### A look at net spin moment per atom and volume per atom in crystals that contain nickel

None of the values below were measured. The net spin moment per atom and volume per atom of these 18 crystals that contain nickel were calculated with PBE in VASP.

| crystal | structure | net moment per atom (μB) | volume per atom (Å³) |
|---|---|---|---|
| CaCd3Ni2 | Cmcm | 0.000 | 19.65 |
| MnNiSb2 | P-3m1 | 0.716 | 18.74 |
| CaNi2Ag | I4_1/amd | 0.000 | 18.11 |
| Zn5Ni2Hg6 | I-43m | 0.000 | 17.63 |
| MgNi3CuP10 | R3m | 0.000 | 17.33 |
| La7Co4Ni12 | I-42m | 0.161 | 16.82 |
| VCdNi | Amm2 | 0.000 | 16.21 |
| Ga2Ni2Sn | P-4c2 | 0.000 | 16.17 |
| MnCoNiS4 | Imma | 0.327 | 15.21 |
| Ca2Mn3Ni9As7 | P-6 | 0.451 | 14.25 |
| RbNiF3 | cubic perovskite | 0.000 | 14.01 |
| FeCo3Ni3Pd5 | P31m | 1.007 | 13.07 |
| Ni3Pd | I4/mmm | 0.583 | 12.09 |
| Mn3Ni8Pt | P4/mmm | 1.227 | 11.83 |
| Fe3Ni2 | P4/mmm | 1.788 | 11.39 |
| Co4NiCu | Cm | 1.191 | 11.04 |
| Fe5NiO8 | R-3m | 1.631 | 10.74 |
| MnNi4GeB2 | I4/mcm | 0.345 | 10.23 |

Among the 3 crystals that contain iron, the mean net spin moment per atom is 1.475 μB. For all the others it is 0.333 μB. By and large, the larger the volume per atom, the smaller the net spin moment per atom. Not every pair fits. With a volume per atom of 18.74 Å³, MnNiSb2 is ahead of RbNiF3 at 14.01 Å³, but its net spin moment per atom of 0.716 μB is larger than the 0.000 μB of RbNiF3.